The table below lists 16 crystals of space group P-6 with their formation energy, elastic constant C12 and density. All values were calculated with MACE-MPA-0 in MACE.

```
crystal,formation energy (eV/atom),C12 (GPa),density (g/cm³)
TaNb5N6,-0.9761,282.6,8.8
TaMoN2,-0.5941,281.8,11.6
TaNbCN,-0.5652,234.8,10.5
TaCrN2,-0.5487,226.2,10.9
Co3W3SiGe2,-0.1146,166.9,12.8
Hf3Si3N8,-1.2311,156.0,6.5
Pd3Ru3Si2Ge,-0.4065,155.3,9.7
Ta3Ni3SiGe2,-0.4484,135.0,11.7
Ti2Ru2AsP,-0.8684,133.9,7.7
LiMgPt4,-0.5254,133.5,14.8
Ge3Sn3P2N6,0.1902,110.8,4.8
Ti3Ni3Si2Ge,-0.7495,105.2,6.2
Ca3Li3SbAsP,-0.9819,19.6,3.1
LaCeCl6,-2.4790,19.4,3.8
LaYBr3Cl3,-2.2797,11.9,4.2
LaCeBr6,-2.1172,9.5,5.0
```

Of all crystals here, LaCeBr6 comes out with the lowest elastic constant C12, 9.5 GPa. At the other end is TaNb5N6, with 282.6 GPa. In most cases, the crystal with the higher elastic constant C12 also has the higher density. An exception: TaNb5N6 has an elastic constant C12 of 282.6 GPa and LiMgPt4 one of 133.5 GPa, so the elastic constant C12 of TaNb5N6 is higher. Even so, the density of TaNb5N6 (8.8 g/cm³) is lower than that of LiMgPt4 (14.8 g/cm³). Compare Ti2Ru2AsP and LiMgPt4: with an elastic constant C12 of 133.9 GPa and 133.5 GPa, they are very close, yet the density is 7.7 g/cm³ for one and 14.8 g/cm³ for the other. Splitting the table helps here: the 3 crystals that contain lanthanum have an average elastic constant C12 of 13.6 GPa, the other crystals one of 164.7 GPa.